We calculated the formation energy and band gap of 11 crystals of space group C2/m with HSE06 in VASP and give the results in the table. Unlike the other columns, the mean atomic mass comes from the formula, not from the calculations.

```
crystal	formation energy (eV/atom)	band gap (eV)	mean atomic mass (u)
Mg2TiGeO6	-2.561	3.9	26.5
CdSn5S6	-0.370	0.6	74.9
Cd2HgC3N6	0.210	2.5	45.5
Ca2YRuO6	-2.576	2.1	36.6
LaAlAu2O4	-1.955	2.3	78.0
CdPb5S6	-0.549	1.4	111.7
ScAlGa2O6	-2.556	3.6	30.7
Ca2ScRuO6	-2.615	2.0	32.2
SiO2	-2.754	8.1	20.0
Ca2LaRuO6	-2.475	2.2	41.6
LaYSi2O7	-3.408	6.4	36.0
```

The band gap ranges from 0.6 eV for CdSn5S6 up to 8.1 eV for SiO2. In most cases a crystal whose mean atomic mass is higher than another's has a band gap that is smaller. Compare Cd2HgC3N6 and Ca2ScRuO6: the mean atomic mass is 45.5 u for Cd2HgC3N6 and 32.2 u for Ca2ScRuO6, while the band gap is 2.5 eV and 2.0 eV. So here the higher mean atomic mass goes with the larger band gap. Split by whether they contain cadmium, the crystals give mean band gaps of 1.5 eV (the 3 that do) and 3.8 eV (the rest). Replacing one element by the next heavier one of its group raises the band gap each time: Ca2ScRuO6 2.0 eV, Ca2YRuO6 2.1 eV, Ca2LaRuO6 2.2 eV.